The table lists the change in volume per atom, distance to the site's neighbours and gap between filled and empty levels of 6 magnesium-doped crystals, calculated with PBE in the unnamed plane-wave code.

```
crystal   crystal structure                      defect  change in volume (%)  mean distance to neighbours (Å)  gap between filled and empty levels (eV)
Zn2Cd3S5                 Cm  Mg-doped, cell of 30 atoms                 −0.81                           2.4636                                       1.4
MnZnS2                   Cm  Mg-doped, cell of 32 atoms                  0.90                           2.4487                                       1.3
CdS                wurtzite  Mg-doped, cell of 36 atoms                 −0.66                           2.4825                                       1.2
Al2InSb3                 Cm  Mg-doped, cell of 24 atoms                  0.95                           2.7958                                       0.0
InSb            zinc blende  Mg-doped, cell of 32 atoms                 −0.48                           2.8323                                       0.0
Ga2In3P5                R3m  Mg-doped, cell of 30 atoms                 −0.67                           2.5073                                       0.0
```

For the 3 entries that contain indium, the mean gap between filled and empty levels comes to 0.0 eV. The other entries average 1.3 eV. Compared pair by pair, the crystal whose distance to the site's neighbours is larger usually has the smaller gap between filled and empty levels. Mg-doped Zn2Cd3S5 and Mg-doped MnZnS2 go against this tendency. Mg-doped Zn2Cd3S5 has the larger distance to the site's neighbours (2.4636 Å against 2.4487 Å), yet its gap between filled and empty levels is larger: 1.4 eV against 1.3 eV.